### Substitution energy and distance to the site's neighbours of niobium-doped crystals

Below are 13 niobium-doped crystals. For each one the table gives the substitution energy and distance to the site's neighbours, as calculated with PET-OMat-S in UPET 0.3.1.

\begin{tabular}{lrrrr}
\hline
crystal & crystal structure & defect & substitution energy (eV) & mean distance to neighbours (Å) \\
\hline
Zr2Rh3Mo & R-3m & Nb-doped, −1.5\% biaxial strain in the (0001) plane, cell of 24 atoms & 0.857 & 3.0731 \\
TaW & P2/m & Nb-doped, cell of 32 atoms & 0.088 & 2.7977 \\
WMoTe4 & – & Nb-doped, sheet, cell of 36 atoms & -1.256 & 2.7854 \\
ZrP2 & Pnma & Nb-doped, cell of 24 atoms & 1.385 & 2.6760 \\
Ti3SnS8 & – & Nb-doped, sheet, cell of 36 atoms & 0.816 & 2.4777 \\
TiCdCl6 & – & Nb-doped, sheet, cell of 32 atoms & 1.487 & 2.4208 \\
HfN & rock salt & Nb-doped, cell of 54 atoms & 1.352 & 2.3258 \\
HfTi2MoN4 & P3m1 & Nb-doped, cell of 32 atoms & 1.026 & 2.2287 \\
TaSiC2 & P3m1 & Nb-doped, +1.5\% biaxial strain in the (0001) plane, cell of 32 atoms & 0.261 & 2.1063 \\
GeSn3O8 & Cmmm & Nb-doped, cell of 24 atoms & -2.363 & 2.0429 \\
GeO2 & Pbcn & Nb-doped, cell of 24 atoms & -1.928 & 2.0263 \\
HfTiO4 & I-4m2 & Nb-doped, −1.6\% biaxial strain in the (001) plane, cell of 30 atoms & 1.713 & 2.0183 \\
TiO2 & I4\_1/amd & Nb-doped, cell of 30 atoms & 1.575 & 2.0075 \\
\hline
\end{tabular}

No clear pattern connects distance to the site's neighbours with substitution energy across the table. Despite nearly matching distance to the site's neighbours (2.0263 Å for Nb-doped GeO2, 2.0183 Å for Nb-doped HfTiO4), the two differ clearly in substitution energy, with −1.928 eV and 1.713 eV. At the top end of the distance to the site's neighbours range sits Nb-doped Zr2Rh3Mo with 3.0731 Å, and at the bottom end sits Nb-doped TiO2 with 2.0075 Å. Of the crystals listed, 4 contain oxygen. Their mean distance to the site's neighbours is 2.0237 Å, while the others have a mean of 2.5435 Å. For the defects, charge is zero, and energies are for exchanging atoms with the pure elements.